# Values of maximum atomic spin moment and maximum gap near the Fermi level for point defects in crystals that contain sulfur

Each row of the table is one of 7 point defects in crystals that contain sulfur. The columns hold maximum atomic spin moment and maximum gap near the Fermi level, and these were computed in VASP with LAK. The crystal structures were relaxed beforehand with r2SCAN, a different method from the one used for these values.

```
crystal    crystal structure                             defect  max. spin moment of an atom (μB)  max. gap near the Fermi level (eV)
InS                        –                       25% P, sheet                             0.294                                0.95
PbSb2S3O3                 Cm         Sn-doped, cell of 27 atoms                             0.302                                1.60
BiSbS3                     –  Pb-doped, sheet, cell of 20 atoms                             0.138                                1.07
GeS2                   I-42d         In-doped, cell of 48 atoms                             0.082                                3.14
LiHS                  Pmc2_1          P-doped, cell of 24 atoms                             0.368                                2.07
BiSI                    Pnma       Bi vacancy, cell of 23 atoms                             0.259                                0.71
MgS                 wurtzite   H interstitial, cell of 37 atoms                             0.328                                2.39
```

The maximum atomic spin moment does not follow the maximum gap near the Fermi level in any obvious way. Neither one rises or falls with the other across the table. In-doped GeS2 has the largest maximum gap near the Fermi level in the table, 3.14 eV. At the other end, the Bi vacancy in BiSI has the smallest maximum gap near the Fermi level, 0.71 eV.